# Calculated formation energy, volume per atom and density of crystals of three elements

For 17 crystals of three elements, the table gives the formation energy, volume per atom and density. These are calculated values, obtained with SevenNet-l3i5 in SevenNet 0.13.0. The mean atomic mass in the table is taken from the formula, not from the calculations.

```json
[
  {"crystal": "CsAuBr3 (I4/mmm)", "mean atomic mass (u)": 113.9, "formation energy (eV/atom)": -0.99, "volume per atom (Å³)": 36.59, "density (g/cm³)": 5.2},
  {"crystal": "AlIn4Sb5 (R3m)", "mean atomic mass (u)": 109.5, "formation energy (eV/atom)": -0.12, "volume per atom (Å³)": 35.27, "density (g/cm³)": 5.2},
  {"crystal": "MgZn3Te4 (I-42m)", "mean atomic mass (u)": 91.4, "formation energy (eV/atom)": -0.58, "volume per atom (Å³)": 30.81, "density (g/cm³)": 4.9},
  {"crystal": "Cu2AgSn (Pm)", "mean atomic mass (u)": 88.4, "formation energy (eV/atom)": 0.03, "volume per atom (Å³)": 16.23, "density (g/cm³)": 9.0},
  {"crystal": "BeAu4O6 (R-3m)", "mean atomic mass (u)": 81.2, "formation energy (eV/atom)": -0.30, "volume per atom (Å³)": 15.42, "density (g/cm³)": 8.7},
  {"crystal": "TaMoC2 (Pmm2)", "mean atomic mass (u)": 75.2, "formation energy (eV/atom)": -0.17, "volume per atom (Å³)": 10.93, "density (g/cm³)": 11.4},
  {"crystal": "ScVMo2 (P2/m)", "mean atomic mass (u)": 71.9, "formation energy (eV/atom)": 0.09, "volume per atom (Å³)": 16.24, "density (g/cm³)": 7.4},
  {"crystal": "CrCo2Si (Heusler)", "mean atomic mass (u)": 49.5, "formation energy (eV/atom)": -0.35, "volume per atom (Å³)": 11.18, "density (g/cm³)": 7.3},
  {"crystal": "Nb2CrN3 (Immm)", "mean atomic mass (u)": 46.6, "formation energy (eV/atom)": -0.67, "volume per atom (Å³)": 10.25, "density (g/cm³)": 7.6},
  {"crystal": "ScB4As5 (R3m)", "mean atomic mass (u)": 46.3, "formation energy (eV/atom)": -0.11, "volume per atom (Å³)": 15.79, "density (g/cm³)": 4.9},
  {"crystal": "ZrTiSi4 (F222)", "mean atomic mass (u)": 41.9, "formation energy (eV/atom)": -0.56, "volume per atom (Å³)": 15.34, "density (g/cm³)": 4.5},
  {"crystal": "SnSiO4 (P2_1/c)", "mean atomic mass (u)": 35.1, "formation energy (eV/atom)": -2.02, "volume per atom (Å³)": 10.13, "density (g/cm³)": 5.8},
  {"crystal": "Sc5Ga2N7 (C2/m)", "mean atomic mass (u)": 33.0, "formation energy (eV/atom)": -1.40, "volume per atom (Å³)": 11.09, "density (g/cm³)": 4.9},
  {"crystal": "Ca3SiO (Imma)", "mean atomic mass (u)": 32.9, "formation energy (eV/atom)": -1.48, "volume per atom (Å³)": 21.11, "density (g/cm³)": 2.6},
  {"crystal": "ScGaO3 (P6_3/mmc)", "mean atomic mass (u)": 32.5, "formation energy (eV/atom)": -2.69, "volume per atom (Å³)": 11.34, "density (g/cm³)": 4.8},
  {"crystal": "SrMgF4 (Cmc2_1)", "mean atomic mass (u)": 31.3, "formation energy (eV/atom)": -3.76, "volume per atom (Å³)": 13.95, "density (g/cm³)": 3.7},
  {"crystal": "TiSi3O8 (P3m1)", "mean atomic mass (u)": 21.7, "formation energy (eV/atom)": -2.83, "volume per atom (Å³)": 19.01, "density (g/cm³)": 1.9}
]
```

- At 0.09 eV/atom, ScVMo2 tops the table in formation energy, while SrMgF4 sits at the bottom with −3.76 eV/atom.
- There is a general tendency for a higher formation energy to go with a higher mean atomic mass. Do not expect it to hold for every pair.
- A case that breaks the pattern is ScB4As5. Its formation energy of −0.11 eV/atom is higher than the −0.99 eV/atom of CsAuBr3, and yet its mean atomic mass, at 46.3 u, is lower than the 113.9 u of CsAuBr3.